# Calculated cohesive energies of crystals that contain oxygen

For 14 crystals that contain oxygen we collect here the cohesive energies, obtained from calculations with r2SCAN in VASP. All structures were first relaxed with AFQMC and then used as they were. The mean atomic mass is not a result of the calculations. It follows directly from the chemical formula.

| crystal | cohesive energy (eV/atom) | mean atomic mass (u) |
|---|---|---|
| K2O (antifluorite) | 2.7 | 31.40 |
| Li2O (antifluorite) | 4.0 | 9.96 |
| MgO (CsCl type) | 4.4 | 20.15 |
| SiPbO3 (cubic perovskite) | 5.1 | 56.66 |
| BaO (rock salt) | 5.2 | 76.66 |
| MgO (rock salt) | 5.2 | 20.15 |
| SrGeO3 (cubic perovskite) | 5.2 | 41.65 |
| SrO (rock salt) | 5.3 | 51.81 |
| CaGeO3 (cubic perovskite) | 5.3 | 32.14 |
| CaO (rock salt) | 5.7 | 28.04 |
| BeO (rock salt) | 5.8 | 12.51 |
| SrSiO3 (cubic perovskite) | 6.0 | 32.74 |
| CaSiO3 (cubic perovskite) | 6.1 | 23.23 |
| BeO (zinc blende) | 6.3 | 12.51 |

Knowing the mean atomic mass of a crystal here tells us little about its cohesive energy, since the two do not appear to be related in any clear way. No simple group trend appears in BeO (rock salt) 5.8 eV/atom, MgO (rock salt) 5.2 eV/atom, CaO 5.7 eV/atom, SrO 5.3 eV/atom, BaO 5.2 eV/atom: as one element moves down its group, the cohesive energy does not change monotonically. The cohesive energy spans a range from 2.7 eV/atom for K2O to 6.3 eV/atom for BeO (zinc blende).